Overview of volume per atom, density and formation energy in crystals of space group I4/mmm

This table lists the volume per atom, density and formation energy of 11 crystals of space group I4/mmm, as calculated with r2SCAN in VASP. Unlike the other columns, the mean atomic mass comes directly from the formula.

\begin{tabular}{lrrrr}
\hline
crystal & volume per atom (Å³) & density (g/cm³) & mean atomic mass (u) & formation energy (eV/atom) \\
\hline
SiGe2SnPb8 & 31.26 & 8.63 & 162.5 & 0.1963 \\
HgPb2Te2Se & 32.27 & 8.14 & 158.2 & -0.3481 \\
AlHg2 & 21.51 & 11.02 & 142.7 & 0.2191 \\
Ta3Cu4 & 14.40 & 13.13 & 113.9 & 0.0831 \\
Li2In5Ag & 21.31 & 6.78 & 87.0 & -0.1948 \\
Nb3Ni4 & 13.77 & 8.84 & 73.4 & -0.1821 \\
Ni8W & 10.96 & 11.00 & 72.6 & -0.0140 \\
HfNb3N4 & 10.92 & 9.75 & 64.2 & -1.3708 \\
Sr2WO4 & 14.18 & 7.08 & 60.4 & -2.7055 \\
MgCu2S2 & 15.51 & 4.61 & 43.1 & -0.4890 \\
Nb2V3C5 & 10.11 & 6.55 & 39.9 & -0.5020 \\
\hline
\end{tabular}

- Of all entries, HgPb2Te2Se has the largest volume per atom, at 32.27 Å³, and Nb2V3C5 the smallest, at 10.11 Å³.
- Where the volume per atom is larger, the mean atomic mass tends to be higher too.
- Not every pair follows this. For MgCu2S2, the volume per atom is larger than for Nb3Ni4 (15.51 Å³ against 13.77 Å³), but the mean atomic mass is lower (43.1 u against 73.4 u).
- Sr2WO4 and Ni8W also run against the trend. With 14.18 Å³ against 10.96 Å³, Sr2WO4 has the larger volume per atom, but its mean atomic mass of 60.4 u is lower than the 72.6 u found for Ni8W.
- Close in volume per atom (21.51 Å³ and 21.31 Å³), AlHg2 and Li2In5Ag are clearly apart in mean atomic mass (142.7 u and 87.0 u).
- Averaged over the 3 crystals that contain niobium, the volume per atom is 11.60 Å³. For the rest it is 20.18 Å³.